**Calculated maximum atomic spin moment, formation energy and mean nearest-neighbour distance of crystals of space group Amm2**

The table lists the maximum atomic spin moment, formation energy and mean nearest-neighbour distance of 8 crystals of space group Amm2, calculated with PBEsol in the unnamed code. The mean atomic mass follows directly from each formula.

| crystal | max. spin moment of an atom (μB) | mean atomic mass (u) | formation energy (eV/atom) | mean nearest-neighbour distance (Å) |
|---|---|---|---|---|
| Cs3Mn2CrF12 | 3.16 | 44 | -2.6594 | 2.091 |
| TiV3Mn4B4 | 0.42 | 39 | -0.5253 | 2.141 |
| Mn5FeSn2 | 1.61 | 71 | 0.0913 | 2.482 |
| Fe3Ni5Pt8 | 2.98 | 126 | -0.1380 | 2.615 |
| Cr2TeSe | 3.12 | 78 | -0.0645 | 2.628 |
| Mn5Fe3Pt8 | 3.61 | 125 | -0.2003 | 2.665 |
| Ti3Ag5 | 1.05 | 85 | 0.0785 | 2.793 |
| GdYGe2 | 7.00 | 98 | -0.9519 | 2.803 |

A higher mean atomic mass tends to go with a larger mean nearest-neighbour distance. Against this tendency, Fe3Ni5Pt8 has a higher mean atomic mass than Ti3Ag5 (126 u against 85 u) and yet a smaller mean nearest-neighbour distance (2.615 Å against 2.793 Å).